# Results for crystals of space group P2_1/c that contain arsenic: formation energy and band gap

We calculated the formation energy and band gap of 13 crystals of space group P2_1/c that contain arsenic with PBEsol, using VASP 6.6.1, and collect the results here. The column with the mean atomic mass needs no calculation, since it follows from the formula.

```
crystal   formation energy (eV/atom)  band gap (eV)  mean atomic mass (u)
SiAs2O7                       -1.579           2.35                  29.0
Sn2As2O7                      -1.274           2.10                  45.4
MgAs2P2                       -0.222           0.00                  47.2
BiAsO4                        -1.386           3.25                  58.0
MgAs4                         -0.192           0.00                  64.8
CaGa2As2                      -0.558           0.90                  65.9
SrVAs2                        -0.560           0.00                  72.1
SrGa2As2                      -0.610           0.94                  75.4
RhAs2                         -0.539           0.25                  84.3
TaAsO                         -1.303           0.00                  90.6
NiPtAs4                       -0.405           0.00                  92.2
PdPtAs4                       -0.455           0.00                 100.2
IrAs2                         -0.495           0.87                 114.0
```

As a rule, the formation energy is lower where the band gap is larger, with some exceptions. The trend does not hold for IrAs2 and TaAsO. With 0.87 eV against 0.00 eV, IrAs2 has the larger band gap, and still its formation energy, at -0.495 eV/atom, is higher than that of TaAsO, at -1.303 eV/atom. Taking only the 4 crystals that contain oxygen, the mean band gap is 1.93 eV. The remaining crystals average 0.33 eV. PBEsol tends to underestimate band gaps compared with measurements.